We calculated the surface energy, mean nearest-neighbour distance, band gap and work function of 9 films that contain barium with PBEsol, using VASP 6.6.1, and the results are listed below.

| crystal | crystal structure | film | surface energy (J/m²) | mean nearest-neighbour distance (Å) | band gap (eV) | work function (eV) |
|---|---|---|---|---|---|---|
| BaNi2As2(101) | I4/mmm | 11.5 Å | 0.79 | 2.4797 | 0.000 | 4.208 |
| BaPtSb(11-20) | P-6m2 | 11.3 Å | 0.81 | 2.8601 | 0.000 | 3.572 |
| BaMg2Tl(110) | Heusler | 5.4 Å | 0.44 | 3.1793 | 0.000 | 2.382 |
| BaSrBi(100) | Imm2 | 10.3 Å | 0.40 | 3.4242 | 0.000 | 2.365 |
| BaSn3(0001) | P6_3/mmc | 8.1 Å | 0.56 | 3.1795 | 0.000 | 3.555 |
| BaGaAg2(11-20) | R-3m | 4.6 Å | 0.71 | 2.8040 | 0.000 | 3.142 |
| BaMg2(10-10) | P6_3/mmc | 17.0 Å | 0.52 | 3.3207 | 0.000 | 2.461 |
| BaSi(100) | Cmcm | 7.4 Å | 0.88 | 2.8725 | 0.000 | 3.090 |
| BaN2(010) | C2/c | 4.4 Å | 0.71 | 1.7081 | 0.000 | 1.763 |

Among these crystals, BaSi(100) has the highest surface energy (0.88 J/m²) and BaSrBi(100) the lowest (0.40 J/m²). Crystals with a higher surface energy tend to have a smaller mean nearest-neighbour distance, though not in every case. An example that breaks the pattern: BaSi(100) (surface energy 0.88 J/m², mean nearest-neighbour distance 2.8725 Å) and BaN2(010) (surface energy 0.71 J/m², mean nearest-neighbour distance 1.7081 Å). Although the surface energy of BaSi(100) is higher, its mean nearest-neighbour distance is larger.